# Crystals of space group P4/mmm that contain oxygen: minimum direct gaps

For 10 crystals of space group P4/mmm that contain oxygen, the table gives the minimum direct gaps. The calculations used HSE06 as implemented in the unnamed plane-wave code. Before these calculations, the structures were relaxed with PBEsol. The mean atomic mass needs no calculation. It follows from the formula.

| crystal | minimum direct gap (eV) | mean atomic mass (u) |
|---|---|---|
| KNaTa2O6 | 3.830 | 52.00 |
| Ba2ZrHfO6 | 5.055 | 64.04 |
| Sr2ZrTiO6 | 3.715 | 41.03 |
| Ba2HfTiO6 | 3.414 | 59.70 |
| NaLaZr2O6 | 4.889 | 44.03 |
| SrTi2GeO6 | 3.648 | 35.20 |
| BaSn2PbO6 | 3.631 | 67.79 |
| ZrTiO4 | 3.039 | 33.85 |
| NaLaTi2O6 | 3.714 | 35.36 |
| Hf2SnPb3O9 | 3.592 | 82.75 |

At 5.055 eV, the minimum direct gap of Ba2ZrHfO6 is the largest in the set. The minimum direct gap of ZrTiO4 is the smallest, at 3.039 eV. Across the table, the mean atomic mass does not predict the minimum direct gap in any clear way.